Listed here are 6 films with (100) faces together with their band gap, electron affinity and ionisation energy, as calculated in VASP 6.6.1 at the r2SCAN level. These calculations start from structures that had already been relaxed with LDA.

```
crystal,crystal structure,film,band gap (eV),electron affinity (eV),ionisation energy (eV)
YSc5N6(100),C2/m,9.6 Å,0.59,2.795,3.381
ZrO2(100),Pca2_1,5.2 Å,4.24,3.425,7.668
TiSnO4(100),I-4m2,3.8 Å,3.55,4.500,8.050
GaTlSe2(100),I4/mcm,11.7 Å,0.91,4.814,5.719
SnO2(100),I4_1/amd,6.0 Å,1.77,4.969,6.739
Al3As2P(100),I-4m2,5.9 Å,0.57,5.095,5.669
```

Crystals with a higher ionisation energy generally have a larger band gap as well, though not without exception. TiSnO4(100) does not follow this pattern: its ionisation energy is higher than that of ZrO2(100) (8.050 eV against 7.668 eV), yet its band gap is smaller (3.55 eV against 4.24 eV). The 3 crystals that contain oxygen have a mean band gap of 3.19 eV. For the remainder the mean is 0.69 eV.